Crystals with the Heusler structure: Young's modulus and linear thermal expansion coefficient at 300 K

For 12 crystals with the Heusler structure I calculated the Young's modulus and linear thermal expansion coefficient at 300 K with PET-OMAD-S, running the calculations in UPET. The table lists the results.

```
crystal	Young's modulus (GPa)	linear thermal expansion at 300 K (×10⁻⁶/K)
Mg2AgRh	59.02	16.9
ScGaPd2	76.38	16.3
TiGaCu2	89.59	16.4
ScAlPd2	95.92	14.2
LiGa2Ru	101.39	14.8
LiIn2Ir	101.88	13.8
ScInPd2	102.97	15.0
LiAlCu2	103.76	19.1
LiAl2Rh	144.03	12.4
AlGaCo2	229.29	10.8
LiCo2Ge	247.59	10.8
TiAlRu2	249.68	7.9
```

Of all the crystals here, TiAlRu2 has the highest Young's modulus (249.68 GPa) and Mg2AgRh the lowest Young's modulus (59.02 GPa). Crystals with a larger linear thermal expansion coefficient at 300 K mostly have a lower Young's modulus.

This does not hold for LiAlCu2 and ScAlPd2: LiAlCu2 has the larger linear thermal expansion coefficient at 300 K of the two, 19.1 ×10⁻⁶/K against 14.2 ×10⁻⁶/K, and still the higher Young's modulus, 103.76 GPa against 95.92 GPa. The Young's modulus goes up and down along ScAlPd2 95.92 GPa, ScGaPd2 76.38 GPa, ScInPd2 102.97 GPa, although only one element changes, down a group.